Calculated mean nearest-neighbour distance and net spin moment per atom of crystals that contain sulfur

The table lists 7 crystals that contain sulfur with their mean nearest-neighbour distance and net spin moment per atom, all calculated with PBE in GPAW 26.7.0.

```
crystal   structure  mean nearest-neighbour distance (Å)  net moment per atom (μB)
MnS           I-4m2                                2.376                       0.0
NaFeP2S7         C2                                2.167                       0.1
V4AlS8        F-43m                                2.297                       0.4
ScInFeS4       Imma                                2.413                       0.6
Mn2ZnS4      spinel                                2.330                       0.6
LiMnS2         R-3m                                2.497                       1.0
Mn5CdS6        C2/m                                2.536                       1.9
```

Of the crystals in the table, Mn5CdS6 has the largest net spin moment per atom, 1.9 μB, and MnS the smallest, 0.0 μB. The net spin moment per atom and the mean nearest-neighbour distance tend to go together. A larger net spin moment per atom usually comes with a larger mean nearest-neighbour distance. One case against the tendency: V4AlS8 has a net spin moment per atom of 0.4 μB and MnS one of 0.0 μB, but the mean nearest-neighbour distance of V4AlS8 (2.297 Å) is smaller than that of MnS (2.376 Å).